Table of densities of states near the Fermi level for crystals that contain tantalum

Calculated values of the densities of states near the Fermi level for 10 crystals that contain tantalum are collected in the table. The calculations used r2SCAN+rVV10 in VASP. The crystal structures were relaxed beforehand with PBEsol, a different method from the one used for these values. The mean atomic mass is not a result of the calculations. It follows directly from the formula.

| crystal | structure | mean atomic mass (u) | DOS within 0.2 eV of the Fermi level (states/eV per atom) |
|---|---|---|---|
| Ta2VSi6 | C222 | 64.59 | 0.36 |
| TaNbN2 | P-3m1 | 75.47 | 0.48 |
| TiTa2CN2 | P-3m1 | 74.97 | 0.39 |
| Ta2NbSi6 | C222 | 69.26 | 0.32 |
| TaSbS5 | I4mm | 66.14 | 0.41 |
| TaCo2Rh | P4/mmm | 100.43 | 0.66 |
| Ta2NbRu3 | P4/mmm | 126.34 | 0.69 |
| TaV | R-3m | 115.95 | 1.64 |
| TaNb2P3 | Amm2 | 76.61 | 0.17 |
| TaWMo2P4 | P3m1 | 85.07 | 0.77 |

On the whole, the density of states near the Fermi level is higher where the mean atomic mass is higher. Against this tendency, TaNb2P3 has a higher mean atomic mass than TaSbS5 (76.61 u against 66.14 u) and still a lower density of states near the Fermi level (0.17 states/eV per atom against 0.41 states/eV per atom). Looking at the density of states near the Fermi level column, the highest value belongs to TaV (1.64 states/eV per atom) and the lowest to TaNb2P3 (0.17 states/eV per atom).